The table lists mean nearest-neighbour distance and surface energy for 13 films that contain cobalt, calculated with MEAM in LAMMPS.

| crystal | crystal structure | film | mean nearest-neighbour distance (Å) | surface energy (J/m²) |
|---|---|---|---|---|
| Al3Co(111) | Cu3Au type | 13.0 Å | 2.621 | 1.150 |
| CoPd(10-10) | R-3m | 5.3 Å | 2.548 | 2.002 |
| FeCo3(111) | Cu3Au type | 6.0 Å | 2.474 | 2.130 |
| CoCu(10-10) | P-3m1 | 8.6 Å | 2.468 | 1.594 |
| MnCo3(110) | Pmmm | 6.1 Å | 2.456 | 1.739 |
| Co2Cu(10-10) | P-3m1 | 10.7 Å | 2.456 | 1.849 |
| Fe2Co3(001) | I4/mmm | 21.3 Å | 2.447 | 2.744 |
| CoNi(11-20) | R-3m | 7.3 Å | 2.425 | 2.020 |
| Fe4CoNi2(0001) | R-3m | 17.2 Å | 2.424 | 2.377 |
| Fe2Co(100) | Fmmm | 7.0 Å | 2.422 | 2.392 |
| TiCo3(111) | Cu3Au type | 4.1 Å | 2.408 | 2.263 |
| FeCo(010) | P2_1/m | 10.0 Å | 2.407 | 2.208 |
| MnFe2Co2(001) | C2/m | 4.4 Å | 2.361 | 2.152 |

Surface energy and mean nearest-neighbour distance tend to move in opposite directions here. Crystals with a higher surface energy mostly show a smaller mean nearest-neighbour distance. The tendency does not hold for Fe2Co3(001) compared with MnFe2Co2(001). With surface energy values of 2.744 J/m² and 2.152 J/m², their mean nearest-neighbour distances are 2.447 Å and 2.361 Å, so the mean nearest-neighbour distance of Fe2Co3(001) is larger. A second exception is FeCo3(111) against MnCo3(110): the surface energy of FeCo3(111) is higher (2.130 J/m² against 1.739 J/m²), yet its mean nearest-neighbour distance is larger (2.474 Å against 2.456 Å). Mean surface energy: 2.334 J/m² for the 6 crystals that contain iron, 1.802 J/m² for the remaining ones. Fe2Co3(001) has the highest surface energy, at 2.744 J/m². Al3Co(111) has the lowest, at 1.150 J/m².